Crystals of space group P-4: band gaps

For 15 crystals of space group P-4, the table gives band gaps. The values come from HSE06@PBE calculations that I run in GPAW 26.7.0. For the structures, I rely on relaxations done with PBEsol before the present calculations. No calculation goes into the mean atomic mass. The formula fixes it.

| crystal | band gap (eV) | mean atomic mass (u) |
|---|---|---|
| Na6AsPSe8 | 1.51 | 55 |
| AlGa3In4N8 | 1.62 | 50 |
| ZnGeAsP | 1.63 | 61 |
| Al2Ga2SbAsP2 | 1.65 | 57 |
| ZnHgSiSe2S2 | 2.01 | 74 |
| Hf3SnSe8 | 2.14 | 107 |
| AlGaAg2Se2S2 | 2.23 | 67 |
| AlAgSeS | 2.66 | 61 |
| Mg5Cd3S8 | 3.48 | 45 |
| Na3LiGa4S8 | 3.73 | 38 |
| NaLi3Ga4S8 | 3.92 | 36 |
| Si3SnO8 | 5.76 | 28 |
| Si3GeO8 | 7.11 | 24 |
| Si6GeCO16 | 7.33 | 21 |
| Si3CO8 | 8.26 | 19 |

Si3CO8 has the largest band gap in the table, 8.26 eV, and Na6AsPSe8 the smallest, 1.51 eV. I see a tendency for the band gap to be smaller in crystals whose mean atomic mass is higher.

Hf3SnSe8 and Na6AsPSe8 go against this: Hf3SnSe8 has the higher mean atomic mass (107 u against 55 u), yet its band gap is larger, 2.14 eV against 1.51 eV. Another exception comes from AlGaAg2Se2S2 and AlGa3In4N8. The mean atomic mass of AlGaAg2Se2S2 is higher, at 67 u compared with 50 u for AlGa3In4N8, but AlGaAg2Se2S2 still shows a band gap of 2.23 eV, which is larger than the 1.62 eV of AlGa3In4N8. Calculations of this kind cannot show that all of these crystals can be made. Some of them exist only on paper.